### Results for crystals that contain nitrogen: elastic constant C11 and mean nearest-neighbour distance

Here you find 9 crystals that contain nitrogen. For each of them, the elastic constant C11 and mean nearest-neighbour distance were calculated with MACE-MPA-0 in MACE, and the table shows the results.

```json
[
  {"crystal": "Nb8Al2C3N3 (P-3m1)", "C11 (GPa)": 337.8, "mean nearest-neighbour distance (Å)": 2.28},
  {"crystal": "ZrTaCN (P4/mmm)", "C11 (GPa)": 536.9, "mean nearest-neighbour distance (Å)": 2.27},
  {"crystal": "Ta2MoN3 (P-62m)", "C11 (GPa)": 267.6, "mean nearest-neighbour distance (Å)": 2.04},
  {"crystal": "ZrHfN2 (P-3m1)", "C11 (GPa)": 462.8, "mean nearest-neighbour distance (Å)": 2.28},
  {"crystal": "Mg3Si2GeN6 (P31m)", "C11 (GPa)": 209.9, "mean nearest-neighbour distance (Å)": 1.81},
  {"crystal": "Ti2AlN3 (P6_3mc)", "C11 (GPa)": 295.0, "mean nearest-neighbour distance (Å)": 1.94},
  {"crystal": "YAl2InN4 (P3m1)", "C11 (GPa)": 212.7, "mean nearest-neighbour distance (Å)": 1.99},
  {"crystal": "Al4InN5 (R-3m)", "C11 (GPa)": 447.8, "mean nearest-neighbour distance (Å)": 2.08},
  {"crystal": "Hf3Sn3N8 (R-3m)", "C11 (GPa)": 298.4, "mean nearest-neighbour distance (Å)": 2.14}
]
```

- As a tendency, a crystal with a higher elastic constant C11 also has a larger mean nearest-neighbour distance.
- Not every pair fits. Take ZrTaCN (elastic constant C11 536.9 GPa, mean nearest-neighbour distance 2.27 Å) and Nb8Al2C3N3 (elastic constant C11 337.8 GPa, mean nearest-neighbour distance 2.28 Å): ZrTaCN has the higher elastic constant C11, yet its mean nearest-neighbour distance is smaller.
- The highest elastic constant C11 in the table belongs to ZrTaCN and the lowest elastic constant C11 to Mg3Si2GeN6.